### Worked example on crystals of space group R-3m that contain selenium: lattice parameter a and minimum direct gap

We calculated the lattice parameter a and minimum direct gap for 11 crystals of space group R-3m that contain selenium with PBE in SIESTA 5.4.2. The results are given in the table.

```
crystal   a (Å)  minimum direct gap (eV)
NaYSe2    4.148                     2.82
LiInSe2   3.982                     1.05
Mg2SeS    3.827                     2.56
NaLuSe2   4.072                     2.95
MgZnSe2   3.873                     0.81
MgSnSe2   4.128                     0.56
MgCdSe2   3.998                     0.85
AlCuSe2   3.797                     1.65
BaHgSe2   5.131                     2.14
Pb2SeS    4.347                     0.58
Mg3ZnSe4  3.897                     1.37
```

Comparing the columns for minimum direct gap and lattice parameter a revealed no clear tendency in either direction. The lattice parameter a was largest for BaHgSe2 and smallest for AlCuSe2, with values of 5.131 Å and 3.797 Å.